## Density, formation energy and mean nearest-neighbour distance in crystals of space group Cm that contain silicon

Values of density, formation energy and mean nearest-neighbour distance are given for 18 crystals of space group Cm that contain silicon. All were obtained from PBE calculations performed with SIESTA.

```
crystal      density (g/cm³)  formation energy (eV/atom)  mean nearest-neighbour distance (Å)
W4Si5C3               10.138                        0.37                               2.1564
SiPb2C                 8.227                        0.53                               2.2654
ZrHf2SiO8              6.492                       -3.12                               1.9030
CoNi2PtSi8             5.847                       -0.38                               2.3500
Si3Ge8Pb3              5.635                        0.18                               2.5355
SiSn2C                 5.591                        0.40                               2.2247
Si3Ge8SnPb2            5.309                        0.15                               2.5273
TaSi5SnC5              5.269                        0.20                               1.9454
CoNi2RuSi8             5.031                       -0.36                               2.3479
Si4Sn5C3               4.995                        0.54                               2.1218
FeCoNi2Si8             4.799                       -0.38                               2.3194
Si5SnPbC5              4.788                        0.42                               1.9809
SiGe2C                 4.503                        0.48                               2.0899
Si4Ge5Sn2C             4.441                        0.26                               2.3535
Si6GeSn5               4.252                        0.12                               2.4913
Si4GeSn3               4.196                        0.20                               2.5202
Si7Sn5                 4.078                        0.16                               2.5031
Si11Ge3C2              3.107                        0.23                               2.1733
```

Of the crystals listed, W4Si5C3 has the highest density (10.138 g/cm³) and Si11Ge3C2 the lowest (3.107 g/cm³). For these crystals, the density and the mean nearest-neighbour distance appear unrelated. Although their density is almost equal, 5.309 g/cm³ for Si3Ge8SnPb2 and 5.269 g/cm³ for TaSi5SnC5, the two differ clearly in mean nearest-neighbour distance: 2.5273 Å against 1.9454 Å.

Calculations of this kind do not establish whether all of these crystals can be synthesized, and some of them exist only hypothetically.